The table lists the calculated formation energy and density of states near the Fermi level of 16 crystals of three elements, obtained with PBE in Quantum ESPRESSO.

```json
[
  {"crystal": "Al5Co3Rh2 (P-6m2)", "formation energy (eV/atom)": 0.005, "DOS within 0.2 eV of the Fermi level (states/eV per atom)": 0.78},
  {"crystal": "Hf3RuN4 (R-3m)", "formation energy (eV/atom)": -1.197, "DOS within 0.2 eV of the Fermi level (states/eV per atom)": 0.24},
  {"crystal": "Ni2SiGe (P2_1)", "formation energy (eV/atom)": -0.250, "DOS within 0.2 eV of the Fermi level (states/eV per atom)": 0.39},
  {"crystal": "Al4CoRu (R-3m)", "formation energy (eV/atom)": -0.291, "DOS within 0.2 eV of the Fermi level (states/eV per atom)": 0.52},
  {"crystal": "Zr2Al3Tl3 (P-4m2)", "formation energy (eV/atom)": -0.032, "DOS within 0.2 eV of the Fermi level (states/eV per atom)": 0.51},
  {"crystal": "BaHfZn2 (P4/mmm)", "formation energy (eV/atom)": -0.047, "DOS within 0.2 eV of the Fermi level (states/eV per atom)": 0.66},
  {"crystal": "VMnN2 (R-3m)", "formation energy (eV/atom)": -0.577, "DOS within 0.2 eV of the Fermi level (states/eV per atom)": 0.69},
  {"crystal": "FePdPt (P3m1)", "formation energy (eV/atom)": -0.135, "DOS within 0.2 eV of the Fermi level (states/eV per atom)": 0.77},
  {"crystal": "ZnIr2C2 (I4/mmm)", "formation energy (eV/atom)": 0.647, "DOS within 0.2 eV of the Fermi level (states/eV per atom)": 0.23},
  {"crystal": "Ru2AsP (Pmc2_1)", "formation energy (eV/atom)": -0.386, "DOS within 0.2 eV of the Fermi level (states/eV per atom)": 0.54},
  {"crystal": "CdRh2Pb3 (Fmm2)", "formation energy (eV/atom)": -0.084, "DOS within 0.2 eV of the Fermi level (states/eV per atom)": 0.54},
  {"crystal": "VNiSi (half-Heusler)", "formation energy (eV/atom)": -0.316, "DOS within 0.2 eV of the Fermi level (states/eV per atom)": 1.33},
  {"crystal": "Si3Ge3C2 (R3m)", "formation energy (eV/atom)": 0.453, "DOS within 0.2 eV of the Fermi level (states/eV per atom)": 0.16},
  {"crystal": "Zr2MnAl (Heusler)", "formation energy (eV/atom)": -0.192, "DOS within 0.2 eV of the Fermi level (states/eV per atom)": 0.48},
  {"crystal": "GePb3C2 (P3m1)", "formation energy (eV/atom)": 1.155, "DOS within 0.2 eV of the Fermi level (states/eV per atom)": 0.24},
  {"crystal": "La2CrO4 (I4/mmm)", "formation energy (eV/atom)": -2.752, "DOS within 0.2 eV of the Fermi level (states/eV per atom)": 0.40}
]
```

The density of states near the Fermi level and the formation energy show no clear relation in this table. In the table, the highest formation energy belongs to GePb3C2 (1.155 eV/atom) and the lowest formation energy to La2CrO4 (-2.752 eV/atom).